Crystals of two elements: Fermi velocity, maximum zone-centre phonon frequency without LO shift and mean nearest-neighbour distance

Calculated values of Fermi velocity, maximum zone-centre phonon frequency without LO shift and mean nearest-neighbour distance are given for 8 crystals of two elements. All calculations were carried out in GPAW at the LDA level.

| crystal | structure | mean Fermi velocity (×10⁵ m/s) | max. phonon at Γ, no LO shift (cm⁻¹) | mean nearest-neighbour distance (Å) |
|---|---|---|---|---|
| YRh | CsCl type | 4.8 | 146.79 | 2.90 |
| VW | Fd-3m | 5.5 | 296.65 | 2.63 |
| NbS | NiAs type | 5.3 | 408.21 | 2.48 |
| VZn3 | Cu3Au type | 3.8 | 288.18 | 2.62 |
| CoBi | NiAs type | 4.5 | 239.39 | 2.61 |
| MgAg2 | Immm | 12.3 | 237.23 | 2.81 |
| AuRh3 | Cu3Au type | 2.8 | 219.48 | 2.72 |
| InRh | CsCl type | 4.0 | 181.35 | 2.74 |

For most crystals in the table, a larger mean nearest-neighbour distance is accompanied by a lower maximum zone-centre phonon frequency without LO shift. Against this tendency, the maximum zone-centre phonon frequency without LO shift of VW (296.65 cm⁻¹) is higher than that of CoBi (239.39 cm⁻¹), even though the mean nearest-neighbour distance of VW (2.63 Å) is larger than that of CoBi (2.61 Å). At the upper end of the range of maximum zone-centre phonon frequency without LO shift lies NbS with 408.21 cm⁻¹. At the lower end lies YRh with 146.79 cm⁻¹.